Table of minimum direct gap, electron affinity and ionisation energy for sheets that contain hydrogen

Calculated values of the minimum direct gap, electron affinity and ionisation energy follow for 8 sheets that contain hydrogen. The method is r2SCAN+D3(BJ), and the program is GPAW 26.7.0.

\begin{tabular}{lrrrr}
\hline
crystal & form & minimum direct gap (eV) & electron affinity (eV) & ionisation energy (eV) \\
\hline
SnH4N2F2 & 2 layers & 4.11 & 2.109 & 6.20 \\
AlHO2 & 2 layers & 5.23 & 0.749 & 5.97 \\
ScHO2 & single layer & 4.79 & 0.687 & 5.48 \\
SiH & 2 layers & 2.54 & 2.902 & 5.27 \\
CaH2O2 & 2 layers & 4.51 & 0.656 & 5.17 \\
CdH2O2 & single layer & 2.90 & 1.767 & 4.66 \\
MgCdH4O4 & single layer & 3.33 & 1.191 & 4.43 \\
ZnCdH4O4 & single layer & 2.87 & 1.464 & 4.33 \\
\hline
\end{tabular}

In most cases, a crystal whose minimum direct gap is larger has a smaller electron affinity. An exception: SnH4N2F2, with a larger minimum direct gap than ZnCdH4O4 (4.11 eV against 2.87 eV), has an electron affinity of 2.109 eV, which is larger than the 1.464 eV of ZnCdH4O4. Mean minimum direct gap: 3.03 eV for the 3 crystals that contain cadmium, 4.24 eV for the rest.